This table gives calculated values of the substitution energy and change in volume per atom for 12 aluminium-doped crystals that contain germanium. All calculations were carried out with PBEsol in VASP.

```
crystal,crystal structure,defect,substitution energy (eV),change in volume (%)
Hf4Co7Ge6,Im-3m,"Al-doped, cell of 34 atoms",2.084,2.19
Si5GeN8,I-4,"Al-doped, cell of 28 atoms",1.183,1.53
Ta6SiGe,Pm-3,"Al-doped, cell of 32 atoms",0.698,0.59
Si7Ge,R3m,"Al-doped, cell of 32 atoms",0.911,0.49
Ti3Co3SiGe2,P-6,"Al-doped, cell of 27 atoms",0.550,0.24
SiGe5N8,R-3m,"Al-doped, cell of 28 atoms",-0.820,0.21
Li4GeO4,Cmcm,"Al-doped, cell of 36 atoms",-0.265,-0.05
PdPtGe,P-62m,"Al-doped, cell of 27 atoms",-0.818,-0.21
Ti4Si3Ge,Fmmm,"Al-doped, cell of 32 atoms",0.094,-0.24
Ge2Sb2Te5,Cm,"Al-doped, cell of 36 atoms",-0.410,-0.70
GeFe2O4,spinel,"Al-doped, cell of 28 atoms",-3.576,-0.80
Si4GeSn2C5,Pm,"Al-doped, cell of 24 atoms",-1.122,-2.74
```

The substitution energy ranges from −3.576 eV for Al-doped GeFe2O4 to 2.084 eV for Al-doped Hf4Co7Ge6. If the crystals are compared in pairs, the one with the higher substitution energy usually also has the larger change in volume per atom. Al-doped Ti4Si3Ge and Al-doped SiGe5N8 go against this tendency. The substitution energy is higher for Al-doped Ti4Si3Ge (0.094 eV) than for Al-doped SiGe5N8 (−0.820 eV), whereas the change in volume per atom of Al-doped Ti4Si3Ge, −0.24 %, is smaller than that of Al-doped SiGe5N8, 0.21 %. We treat the defects as neutral and give their energies for exchange of atoms with the pure elements.